# Table of formation energy, density and effective electron mass: crystals that contain strontium

PBEsol calculations in VASP gave the formation energy, density and effective electron mass listed here for 8 crystals that contain strontium.

```
crystal     structure  formation energy (eV/atom)  density (g/cm³)  electron mass (mₑ)
K5Sr2Sb3       I4/mmm                      -0.604              3.0               0.160
Sr2HfPbO6        Amm2                      -2.587              7.5               0.248
Sr3HfSn2O9       Cmmm                      -2.708              6.7               0.299
SrTiPb2O6        P4mm                      -2.087              7.7               0.299
Sr4SnPbO8        C2/m                      -2.306              6.2               0.498
SrNb2Pb3O9      P-3m1                      -2.178              7.4               0.502
BaSrTi2O6       Fm-3m                      -3.243              5.6               0.551
Sr3ZrTi2O9      P-3m1                      -3.306              5.2               0.575
```

The formation energy does not follow the density in any clear way here. The density is highest for SrTiPb2O6, at 7.7 g/cm³, and lowest for K5Sr2Sb3, at 3.0 g/cm³.